### Calculated effective hole mass, band gap and effective electron mass of crystals that contain chlorine

The table below lists the effective hole mass, band gap and effective electron mass of 9 crystals that contain chlorine, all calculated with PBE in ABINIT. These calculations start from structures that had already been relaxed with PBEsol.

| crystal | structure | hole mass (mₑ) | band gap (eV) | electron mass (mₑ) |
|---|---|---|---|---|
| CsInCl4 | P4_2/nmc | 5.097 | 3.83 | 0.613 |
| Li5AgCl6 | P-3m1 | 3.507 | 3.39 | 0.755 |
| LuCuNCl | P3m1 | 1.963 | 1.58 | 0.461 |
| CsPbBrCl2 | Pmn2_1 | 1.707 | 3.11 | 0.787 |
| Na3ClO | Pm-3m | 1.703 | 2.15 | 0.356 |
| Na6BrClO2 | Fm-3m | 1.570 | 2.07 | 0.327 |
| CuAgCl2 | P-4m2 | 0.686 | 0.40 | 0.198 |
| Ca3PCl3 | Pm-3m | 0.428 | 1.73 | 0.438 |
| CsKPb2Cl6 | P4/mmm | 0.189 | 1.97 | 0.267 |

The effective hole mass ranges from 0.189 mₑ for CsKPb2Cl6 up to 5.097 mₑ for CsInCl4. As a rule, the effective hole mass and the effective electron mass rise together here, although the rule need not hold for every pair. A case that runs against it is CsInCl4, whose effective hole mass of 5.097 mₑ exceeds the 1.707 mₑ of CsPbBrCl2, while its effective electron mass of 0.613 mₑ is smaller than the value for CsPbBrCl2, 0.787 mₑ.